Defect formation energy and maximum gap near the Fermi level of zinc vacancies

Here you will find calculated values of the defect formation energy and maximum gap near the Fermi level for 6 zinc vacancies. The calculations were done with PBEsol in Quantum ESPRESSO.

```
crystal  crystal structure                                                                   defect  defect formation energy (eV)  max. gap near the Fermi level (eV)
ZnBe3O4              I-42m    Zn vacancy, +0.5% biaxial strain in the (001) plane, cell of 31 atoms                          5.12                                3.80
Zn2BeS3               P3m1                               Zn vacancy (site 1 of 2), cell of 23 atoms                          3.79                                2.80
Mg3ZnS4               Cmmm                                             Zn vacancy, cell of 31 atoms                          3.27                                1.84
ZnSe              wurtzite                                             Zn vacancy, cell of 35 atoms                          1.81                                1.33
Zn4CdS5                R3m                               Zn vacancy (site 4 of 4), cell of 29 atoms                          4.17                                1.54
CaZn2P2               C2/m  Zn vacancy, +1.5% biaxial strain in the (10-10) plane, cell of 29 atoms                          2.17                                0.64
```

Crystals with a higher defect formation energy mostly have a larger maximum gap near the Fermi level as well, though not in every case. The Zn vacancy in Zn4CdS5 and the Zn vacancy in Zn2BeS3 go against this tendency. The defect formation energy of the Zn vacancy in Zn4CdS5 (4.17 eV) is higher than that of the Zn vacancy in Zn2BeS3 (3.79 eV), yet its maximum gap near the Fermi level (1.54 eV) is smaller than the maximum gap near the Fermi level of the Zn vacancy in Zn2BeS3 (2.80 eV). The maximum gap near the Fermi level ranges from 0.64 eV for the Zn vacancy in CaZn2P2 to 3.80 eV for the Zn vacancy in ZnBe3O4. Each defect here is neutral, and its energy is taken relative to the pure elements, with which atoms are exchanged.